Point defects in crystals that contain oxygen and their calculated gap between filled and empty levels and maximum atomic spin moment

We collect here the gap between filled and empty levels and maximum atomic spin moment of 10 point defects in crystals that contain oxygen. Each value was computed with HLE17 using VASP 6.6.1. The atomic positions and cell shapes had been optimised with r2SCAN in advance.

```
crystal    crystal structure                      defect  gap between filled and empty levels (eV)  max. spin moment of an atom (μB)
BaGeB2O6                 R-3  Ga-doped, cell of 70 atoms                                     0.000                             0.084
TiO2                I4_1/amd  Mg-doped, cell of 30 atoms                                     0.000                             0.217
YCuO2                   R-3m  Cd-doped, cell of 28 atoms                                     0.322                             0.234
Sr2NbAlO6              Fm-3m  Ge-doped, cell of 40 atoms                                     0.000                             0.237
SrO2                    Cmcm  La-doped, cell of 36 atoms                                     2.135                             0.462
Cu2O                   Pn-3m  Sb-doped, cell of 24 atoms                                     0.076                             0.473
AlCuO2              P6_3/mmc  Pd-doped, cell of 32 atoms                                     0.288                             0.502
BiVO4               I4_1/amd   W-doped, cell of 36 atoms                                     0.000                             0.517
WO3                   P4/nmm                      25% Fe                                     0.000                             1.704
Ta2O5                   C2/c  Mn-doped, cell of 28 atoms                                     0.836                             2.612
```

No systematic trend links the gap between filled and empty levels to the maximum atomic spin moment in this set.